Below are the band gap, refractive index and effective hole mass of 18 crystals that contain titanium. All values were calculated with r2SCAN in the unnamed plane-wave code.

| crystal | structure | band gap (eV) | long-wavelength refractive index | hole mass (mₑ) |
|---|---|---|---|---|
| PbTiO3 | cubic perovskite | 1.92 | 2.8 | 0.45 |
| ZrTi2Zn3N6 | P31m | 1.69 | 3.1 | 0.47 |
| TiSi3O8 | C2/m | 2.21 | 2.0 | 1.46 |
| TiO2 | I4_1/amd | 2.53 | 2.5 | 1.46 |
| ZrTi3O8 | P2/m | 2.36 | 2.5 | 2.10 |
| ZrTiCo2P2 | P-4m2 | 1.29 | 4.1 | 1.06 |
| Mg2TiGeO6 | C2/m | 2.68 | 2.1 | 1.01 |
| TiO2 | P4_2/mnm | 2.22 | 2.6 | 2.56 |
| TiSiC2 | R3m | 1.55 | 3.4 | 1.37 |
| HfTi3O8 | P-42m | 2.87 | 2.5 | 1.58 |
| TiCoSb | half-Heusler | 1.20 | 4.3 | 0.71 |
| BaCaTi2O6 | Amm2 | 2.59 | 2.3 | 1.31 |
| TiPtSn | half-Heusler | 0.98 | 4.3 | 0.70 |
| BaSrTi2O6 | Fm-3m | 2.21 | 2.4 | 1.17 |
| TiSi2O6 | C2 | 4.80 | 1.7 | 2.76 |
| TiGeN2O | Cc | 2.97 | 2.1 | 1.93 |
| MgTiZnSnO6 | R3 | 3.30 | 2.1 | 1.52 |
| HfTiO4 | Pmc2_1 | 3.18 | 1.9 | 3.74 |

Across the table, the 13 crystals that contain oxygen had a mean refractive index of 2.3, and the others one of 3.8. A larger band gap tended to go with a lower refractive index. HfTi3O8 and TiSi3O8 went against this. HfTi3O8 had the larger band gap, 2.87 eV against 2.21 eV, but its refractive index, 2.5, was higher than the 2.0 of TiSi3O8.